# Change in volume per atom and distance to the site's neighbours of point defects in crystals that contain tungsten

Below are 11 point defects in crystals that contain tungsten. For each, change in volume per atom and distance to the site's neighbours were computed with GFN1-xTB in tblite.

| crystal | crystal structure | defect | change in volume (%) | mean distance to neighbours (Å) |
|---|---|---|---|---|
| WSeS | P-3m1 | 25% P | -3.0 | 2.48 |
| WSe2 | P6_3/mmc | 12.5% Ta, +0.8% biaxial strain in the (0001) plane | -1.1 | 2.54 |
| W3MoSe4S4 | Cm | 12.5% Cl | 0.1 | 2.63 |
| Ti4WC5 | R-3m | 5% S | 2.3 | 2.27 |
| WMoSe2S2 | P3m1 | Cr-doped, cell of 24 atoms | -1.8 | 2.40 |
| W | bcc | Cr-doped, cell of 32 atoms | -0.9 | 2.78 |
| NbW3S8 | Imm2 | 12.5% Cl | 0.8 | 2.49 |
| TaW2MoS8 | P-6m2 | Te-doped, cell of 36 atoms | 0.6 | 2.74 |
| WS2 | R3m | Mo-doped, cell of 48 atoms | 0.1 | 2.44 |
| W4Se7S | Pm | 14.3% Bi | 2.2 | 2.89 |
| WMo3Se7S | P3m1 | Bi-doped, cell of 36 atoms | 0.2 | 3.05 |

Ti4WC5 with 5% S has the largest change in volume per atom in the table, 2.3 %. WSeS with 25% P has the smallest change in volume per atom, -3.0 %. In this table the distance to the site's neighbours neither rises nor falls with the change in volume per atom in any clear way.